**Calculated mean nearest-neighbour distance, density of states near the Fermi level, density and maximum atomic spin moment for crystals that contain silver**

The values in the following table are mean nearest-neighbour distance, density of states near the Fermi level, density and maximum atomic spin moment for 14 crystals that contain silver, all computed with PBE in VASP.

| crystal | structure | mean nearest-neighbour distance (Å) | DOS within 0.2 eV of the Fermi level (states/eV per atom) | density (g/cm³) | max. spin moment of an atom (μB) |
|---|---|---|---|---|---|
| K2FeAgH6 | P4/mmm | 1.94 | 0.47 | 3.3 | 2.236 |
| Al5CoAg2 | P-3m1 | 2.70 | 0.44 | 5.4 | 0.667 |
| Al2CoAg | R3m | 2.60 | 0.74 | 6.1 | 1.115 |
| Ti2Ag | P6_3/mmc | 2.73 | 1.32 | 6.4 | 0.771 |
| PrAg2Si2 | I4/mmm | 2.62 | 1.35 | 7.0 | 2.029 |
| SmGa3Ag | I-4m2 | 2.71 | 1.81 | 7.5 | 5.449 |
| FeAg2O2 | R-3m | 2.27 | 0.66 | 8.1 | 1.278 |
| AlCoAg2 | Heusler | 2.70 | 1.13 | 8.3 | 1.379 |
| FeAg | R-3m | 2.75 | 0.93 | 9.0 | 2.857 |
| Fe2Co3Ag3 | P4mm | 2.54 | 0.80 | 9.1 | 2.932 |
| Ni5Ag2 | C2/m | 2.49 | 1.42 | 9.4 | 0.570 |
| Al2AgPtRu2 | P4mm | 2.64 | 0.48 | 10.5 | 1.423 |
| CoAgRu2 | Pmmm | 2.53 | 1.42 | 10.8 | 0.886 |
| CoCuAgPt | Pmmm | 2.64 | 1.00 | 12.4 | 1.931 |

Knowing the mean nearest-neighbour distance of a crystal here says little about its maximum atomic spin moment. The largest maximum atomic spin moment in the table belongs to SmGa3Ag (5.449 μB), the smallest to Ni5Ag2 (0.570 μB).